The table lists the distance to the site's neighbours and change in volume per atom of 13 nitrogen-doped crystals that contain oxygen, calculated with PBEsol in the unnamed code.

| crystal | crystal structure | defect | mean distance to neighbours (Å) | change in volume (%) |
|---|---|---|---|---|
| ThO2 | I4/mmm | N-doped, −2% biaxial strain in the (001) plane, cell of 24 atoms | 2.3937 | 0.416 |
| ZrTi2Pb3O9 | Pmm2 | N-doped, cell of 30 atoms | 2.0830 | −0.052 |
| ZrTiPb2O6 | Pmm2 | N-doped, cell of 40 atoms | 2.0739 | 0.215 |
| MgTa2O6 | Pmn2_1 | N-doped, cell of 36 atoms | 2.0000 | 0.637 |
| Ba2NaTa3O9 | P-3m1 | N-doped, cell of 30 atoms | 1.9468 | 0.297 |
| MgCr2O4 | I4_1/amd | N-doped, cell of 28 atoms | 1.9396 | −0.162 |
| SiGeO4 | Cmmm | N-doped, cell of 24 atoms | 1.8560 | 0.977 |
| SrCaIr3O8 | R3m | N-doped, cell of 26 atoms | 1.8469 | 0.244 |
| V2Mn2O7 | C2/m | N-doped, cell of 33 atoms | 1.8175 | −1.350 |
| SrRuO3 | Imma | N-doped, cell of 30 atoms | 1.7866 | 0.017 |
| HfWO5 | Pm | N-doped, cell of 28 atoms | 1.7774 | 0.815 |
| CaCO3 | R-3c | N-doped, cell of 40 atoms | 1.3069 | 0.591 |
| CdHClO | P6_3mc | N-doped, cell of 32 atoms | 1.0360 | 0.296 |

Of all entries, N-doped SiGeO4 has the largest change in volume per atom (0.977 %) and N-doped V2Mn2O7 the smallest change in volume per atom (−1.350 %). The distance to the site's neighbours and the change in volume per atom appear unrelated across these crystals. With a distance to the site's neighbours of 1.8175 Å, N-doped V2Mn2O7 is close to N-doped SrRuO3 at 1.7866 Å. The change in volume per atom of N-doped V2Mn2O7, −1.350 %, differs clearly from the 0.017 % of N-doped SrRuO3.